### A table of crystals that contain selenium and their Poisson's ratio, bulk modulus and volume per atom

This table collects 9 crystals that contain selenium together with their Poisson's ratio, bulk modulus and volume per atom. The values come from calculations with PET-MAD-S 1.6+D3(BJ), run in UPET.

```json
[
  {"crystal": "In2SeS (Pmn2_1)", "Poisson's ratio": 0.242, "bulk modulus (GPa)": 33, "volume per atom (Å³)": 25.24},
  {"crystal": "Ga2TeSe (P-6m2)", "Poisson's ratio": 0.245, "bulk modulus (GPa)": 26, "volume per atom (Å³)": 27.30},
  {"crystal": "PtSnSe2S2 (Pm)", "Poisson's ratio": 0.249, "bulk modulus (GPa)": 43, "volume per atom (Å³)": 22.16},
  {"crystal": "Ga3In5Se6S2 (P3m1)", "Poisson's ratio": 0.268, "bulk modulus (GPa)": 32, "volume per atom (Å³)": 26.74},
  {"crystal": "Sb4SeS3I4 (Pm)", "Poisson's ratio": 0.273, "bulk modulus (GPa)": 21, "volume per atom (Å³)": 30.49},
  {"crystal": "BiSbTeSe2 (R3m)", "Poisson's ratio": 0.276, "bulk modulus (GPa)": 35, "volume per atom (Å³)": 29.73},
  {"crystal": "AlCuSeS (Cc)", "Poisson's ratio": 0.325, "bulk modulus (GPa)": 78, "volume per atom (Å³)": 19.55},
  {"crystal": "Zn3CdSeS3 (P3m1)", "Poisson's ratio": 0.331, "bulk modulus (GPa)": 69, "volume per atom (Å³)": 21.36},
  {"crystal": "Zn2Hg2SeS3 (R3m)", "Poisson's ratio": 0.359, "bulk modulus (GPa)": 63, "volume per atom (Å³)": 23.15}
]
```

Of all the crystals in the table, AlCuSeS has the highest bulk modulus, 78 GPa, and Sb4SeS3I4 has the lowest, 21 GPa. There is a tendency here: a higher bulk modulus usually goes along with a smaller volume per atom. The trend is not followed by BiSbTeSe2 and Ga3In5Se6S2. The bulk modulus of BiSbTeSe2 is higher (35 GPa, against 32 GPa for Ga3In5Se6S2), while the volume per atom of BiSbTeSe2, at 29.73 Å³, is larger than the 26.74 Å³ of Ga3In5Se6S2.